Minimum optical phonon frequency, maximum zone-centre phonon frequency without LO shift and volume per atom in crystals of three elements, computed values

Below are 11 crystals of three elements. We calculated their minimum optical phonon frequency, maximum zone-centre phonon frequency without LO shift and volume per atom with PBEsol, using GPAW 26.7.0.

\begin{tabular}{lrrrr}
\hline
crystal & structure & min. optical phonon at Γ (cm⁻¹) & max. phonon at Γ, no LO shift (cm⁻¹) & volume per atom (Å³) \\
\hline
GeBiTe2 & P2/m & -92.50 & 120 & 29.281 \\
NaCaAs & P4/nmm & -50.34 & 237 & 29.580 \\
Hg4TeS3 & P3m1 & 15.49 & 273 & 27.674 \\
LaNbO3 & cubic perovskite & 32.32 & 642 & 12.954 \\
Pt6SiGe2 & P-62m & 50.07 & 329 & 14.921 \\
Ca2TeS & P-6m2 & 68.59 & 249 & 33.334 \\
NbAl5Co4 & P4/mmm & 99.19 & 411 & 12.317 \\
InNi2Ge & Heusler & 114.99 & 191 & 13.723 \\
TaNbC2 & Imm2 & 124.29 & 556 & 11.313 \\
AlGaCo & half-Heusler & 217.94 & 299 & 14.741 \\
LiAlGe & half-Heusler & 293.91 & 340 & 17.844 \\
\hline
\end{tabular}

Crystals with a larger volume per atom tend to have a lower maximum zone-centre phonon frequency without LO shift. Take Hg4TeS3 and InNi2Ge. The volume per atom of Hg4TeS3 is larger (27.674 Å³ vs. 13.723 Å³), but its maximum zone-centre phonon frequency without LO shift is higher (273 cm⁻¹ vs. 191 cm⁻¹). This goes against the trend. Take the 3 crystals that contain tellurium. On average, their volume per atom is 30.096 Å³. The other crystals average 15.924 Å³. Check the table for negative frequencies. Each one is an imaginary frequency. When you find one, the structure is not stable in this form.